### Minimum direct gaps in crystals of space group I4/mmm that contain oxygen, computed values

This table holds the minimum direct gaps of 15 crystals of space group I4/mmm that contain oxygen. The numbers come from PBEsol calculations run in FLEUR MaX-R8.1. Structure relaxation was a separate step. It used another method, r2SCAN. The mean atomic mass does not come from the calculations. You can get it from the formula alone.

```
crystal        mean atomic mass (u)  minimum direct gap (eV)
Sr4Bi2O                       112.1                    0.953
K4Br2O                         47.5                    0.972
Sr4Sb2O                        87.1                    1.064
Sr4As2O                        73.8                    1.191
Sr4P2O                         61.2                    1.224
CsAgO                          85.6                    1.409
Sr2PbO4                        63.8                    1.770
Na2HgO2                        55.7                    1.796
Ba2PbO4                        78.0                    1.813
BaO2                           56.4                    2.107
Sr2TiO4                        41.0                    2.151
Ba2ZrO4                        61.4                    3.177
Zr2Hf3O10                      58.5                    3.427
Ba2HfO4                        73.9                    3.532
Ba2SrHf4PbO12                  73.8                    3.773
```

Sr4Bi2O has the smallest minimum direct gap of all entries. Ba2SrHf4PbO12 has the largest minimum direct gap. Minimum direct gap and mean atomic mass seem unrelated in this set of crystals. Neither follows the other in a clear way. Down one group, with all else fixed: Sr4P2O 1.224 eV, Sr4As2O 1.191 eV, Sr4Sb2O 1.064 eV, Sr4Bi2O 0.953 eV. The minimum direct gap decreases at each step. Compare Sr4Bi2O and K4Br2O. The minimum direct gap is nearly equal (0.953 eV and 0.972 eV). The mean atomic mass, however, is 112.1 u and 47.5 u.